For 10 molybdenum-doped crystals, the gap between filled and empty levels and distance to the site's neighbours were calculated with the unnamed code at the r2SCAN level and are given in the table.

```
crystal    crystal structure                      defect  gap between filled and empty levels (eV)  mean distance to neighbours (Å)
TaNbN2                Cmc2_1  Mo-doped, cell of 32 atoms                                      0.00                             2.22
BaTiO3                  Amm2  Mo-doped, cell of 40 atoms                                      0.00                             2.03
GaCuSe2                I-42d  Mo-doped, cell of 32 atoms                                      0.00                             2.43
V2O5                    C2/c  Mo-doped, cell of 42 atoms                                      0.07                             1.78
MgTe                wurtzite  Mo-doped, cell of 48 atoms                                      0.53                             2.81
Cu2ZnSnS4                I-4  Mo-doped, cell of 40 atoms                                      0.62                             2.32
Ta3NbN4O4                 Cm  Mo-doped, cell of 48 atoms                                      0.72                             2.03
ZnTe             zinc blende  Mo-doped, cell of 32 atoms                                      0.83                             2.65
Si2N2O                Cmc2_1  Mo-doped, cell of 60 atoms                                      1.91                             1.94
ZnWO4                   P2/c  Mo-doped, cell of 24 atoms                                      2.96                             1.95
```

Comparing the gap between filled and empty levels with the distance to the site's neighbours for these crystals gives no clear relation.